# Calculated band gap and mean nearest-neighbour distance of crystals of space group I-4

Calculations with PBEsol in VASP supply the band gap and mean nearest-neighbour distance of the 8 crystals of space group I-4 shown below.

```
crystal      band gap (eV)  mean nearest-neighbour distance (Å)
AgMo2BiO8             2.00                               1.8970
TiZnCu2Se4            0.56                               2.3973
ZnAgPO4               1.50                               1.7210
BeAg2PbSe4            0.00                               2.3779
TlGe2AsN4             0.00                               1.9978
TlCuSn2P4             0.00                               2.3774
BaCaGe2H4O8           4.14                               1.4504
GaIn4Sb5              0.00                               2.7377
```

In general, a larger mean nearest-neighbour distance is accompanied by a smaller band gap, though the relation is not strict. The tendency does not hold for TiZnCu2Se4 and TlGe2AsN4. With a mean nearest-neighbour distance of 2.3973 Å, TiZnCu2Se4 lies above TlGe2AsN4 at 1.9978 Å, yet the band gap of TiZnCu2Se4 is larger, with 0.56 eV against 0.00 eV. The values of mean nearest-neighbour distance lie between 1.4504 Å, found for BaCaGe2H4O8, and 2.7377 Å, found for GaIn4Sb5.